Maximum gap near the Fermi level, change in volume per atom and distance to the site's neighbours for a set of point defects in crystals that contain aluminium

In the table below are the maximum gap near the Fermi level, change in volume per atom and distance to the site's neighbours of 12 point defects in crystals that contain aluminium. These values were not taken from elsewhere but calculated by us with rev-vdW-DF2 in VASP.

```
crystal	crystal structure	defect	max. gap near the Fermi level (eV)	change in volume (%)	mean distance to neighbours (Å)
Al2TeSe	P3m1	Sb-doped, cell of 32 atoms	0.631	-1.25	2.654
AlSe	P-6m2	S-doped, cell of 32 atoms	1.180	-0.80	2.353
CrAlCl2O2	Pmm2	Mn-doped, cell of 24 atoms	0.286	0.39	2.020
Al8Se7S	Pm	Sb-doped, cell of 32 atoms	0.814	0.91	2.647
AlInTeSe	P3m1	12.5% Sb	0.461	1.01	2.662
AlBN2	Cm	C-doped, cell of 36 atoms	0.331	1.07	1.482
Mg2Al2Se5	P-3m1	In-doped, cell of 36 atoms	0.938	1.38	2.613
Al2B3N5	Cm	20% C	1.376	1.77	1.565
AlClO	Pmmn	F-doped, cell of 24 atoms	3.014	3.05	2.251
ScAlSe3	P3m1	Pb-doped, cell of 35 atoms	1.519	3.64	2.875
AlB3N4	Pm	Hg-doped, cell of 32 atoms	1.591	5.27	2.194
AlPS4	I222	25% I	1.640	14.34	2.859
```

In most cases, the crystals whose change in volume per atom is larger are also those whose maximum gap near the Fermi level is larger. This tendency does not hold everywhere. C-doped AlBN2 has a larger change in volume per atom than S-doped AlSe (1.07 % against -0.80 %), yet its maximum gap near the Fermi level of 0.331 eV is smaller than the 1.180 eV of S-doped AlSe. Among these crystals, F-doped AlClO has the largest maximum gap near the Fermi level, at 3.014 eV, while Mn-doped CrAlCl2O2 has the smallest, at 0.286 eV.